The mean nearest-neighbour distance, Fermi velocity and density of states near the Fermi level given below for 6 crystals that contain platinum were obtained from r2SCAN+SOC calculations performed with VASP. We note that the mean atomic mass follows from the composition and was not computed.

| crystal | structure | mean nearest-neighbour distance (Å) | mean atomic mass (u) | mean Fermi velocity (×10⁵ m/s) | DOS within 0.2 eV of the Fermi level (states/eV per atom) |
|---|---|---|---|---|---|
| Au3Pt | Cu3Au type | 2.8781 | 196.5 | 6.86 | 0.461 |
| Li3Pt | Fm-3m | 2.6118 | 54.0 | 6.69 | 0.298 |
| PtRh3 | Cu3Au type | 2.7153 | 126.0 | 4.03 | 1.435 |
| YPt3 | Cu3Au type | 2.8978 | 168.5 | 4.01 | 0.663 |
| PtRu | CsCl type | 2.6778 | 148.1 | 3.57 | 1.482 |
| Pd3Pt | Cu3Au type | 2.7703 | 128.6 | 2.58 | 1.732 |

Across the table, the mean nearest-neighbour distance is largest for YPt3 (2.8978 Å) and smallest for Li3Pt (2.6118 Å). There is a broad tendency for the mean atomic mass to increase with the mean nearest-neighbour distance: entries with a larger mean nearest-neighbour distance mostly show a higher mean atomic mass. PtRh3 and PtRu provide a counterexample. The mean nearest-neighbour distance of PtRh3 is larger (2.7153 Å against 2.6778 Å), but the mean atomic mass of PtRh3 is lower (126.0 u against 148.1 u).